# Calculated density, minimum optical phonon frequency and band gap, crystals that contain indium

Below are density, minimum optical phonon frequency and band gap for 16 crystals that contain indium. All numbers come from our own r2SCAN calculations in VASP.

| crystal | structure | density (g/cm³) | min. optical phonon at Γ (cm⁻¹) | band gap (eV) |
|---|---|---|---|---|
| ScIn2BN4 | P3m1 | 5.40 | -362 | 0.9 |
| RbIn3Se2 | P6/mmm | 5.53 | -62 | 0.0 |
| InAuTe2 | I-42d | 7.07 | 17 | 0.0 |
| InTlP2 | R3m | 5.94 | 44 | 0.0 |
| In7Au4Sb | P-43m | 9.82 | 48 | 0.0 |
| InAu | P4/mmm | 12.57 | 49 | 0.0 |
| SrIn3 | Cu3Au type | 6.36 | 52 | 0.0 |
| InBSbP | Pmm2 | 5.38 | 58 | 0.0 |
| YInN2 | P-3m1 | 7.04 | 64 | 1.2 |
| YAlIn2N4 | Cmmm | 6.93 | 67 | 0.9 |
| ScAlIn2N4 | P3m1 | 5.29 | 70 | 1.3 |
| AlInAsP | Pmm2 | 4.26 | 85 | 1.5 |
| In2Si | antifluorite | 5.66 | 104 | 0.0 |
| Y2ScInN4 | P2/m | 6.11 | 107 | 1.2 |
| Al2InP2N | Imm2 | 3.71 | 126 | 1.3 |
| ScInN2 | I4_1/amd | 6.44 | 146 | 1.9 |

The minimum optical phonon frequency is highest for ScInN2 (146 cm⁻¹) and lowest for ScIn2BN4 (-362 cm⁻¹). The band gap and the minimum optical phonon frequency tend to rise together here: a larger band gap usually comes with a higher minimum optical phonon frequency. ScIn2BN4 and InAu do not fit the tendency. With the larger band gap (0.9 eV against 0.0 eV), ScIn2BN4 still has the lower minimum optical phonon frequency (-362 cm⁻¹ against 49 cm⁻¹).

Reading the table: negative frequencies are imaginary ones, and they show that this form of the structure is not stable.